**Table of change in volume per atom and distance to the site's neighbours: fluorine-doped crystals that contain oxygen**

SevenNet-0 calculations in SevenNet gave the change in volume per atom and distance to the site's neighbours listed here for 10 fluorine-doped crystals that contain oxygen.

| crystal | crystal structure | defect | change in volume (%) | mean distance to neighbours (Å) |
|---|---|---|---|---|
| MnHO2 | P2_1/c | F-doped, cell of 32 atoms | 1.6 | 1.5970 |
| YScSiO5 | C2 | F-doped, cell of 32 atoms | 1.4 | 1.7129 |
| Si3GeO8 | Cmmm | F-doped, cell of 48 atoms | 0.7 | 1.9887 |
| CoPtO2 | R-3m | F-doped, cell of 28 atoms | 1.6 | 2.0346 |
| BaTi2PbO6 | I4mm | F-doped, cell of 30 atoms | -6.4 | 2.0685 |
| PbTiO3 | Cmm2 | F-doped, +1% biaxial strain in the (110) plane, cell of 30 atoms | 0.4 | 2.1323 |
| Ba2HfTiO6 | Amm2 | F-doped, cell of 40 atoms | 0.2 | 2.2691 |
| NiSbO3 | R3 | F-doped, cell of 40 atoms | 1.5 | 2.3168 |
| Mg3SeO2 | P-3m1 | F-doped, cell of 24 atoms | 2.0 | 2.3996 |
| BiSeO | I4/mmm | F-doped, cell of 30 atoms | 1.0 | 2.5131 |

The change in volume per atom ranges from -6.4 % for F-doped BaTi2PbO6 to 2.0 % for F-doped Mg3SeO2. The change in volume per atom does not follow the distance to the site's neighbours in any clear way here.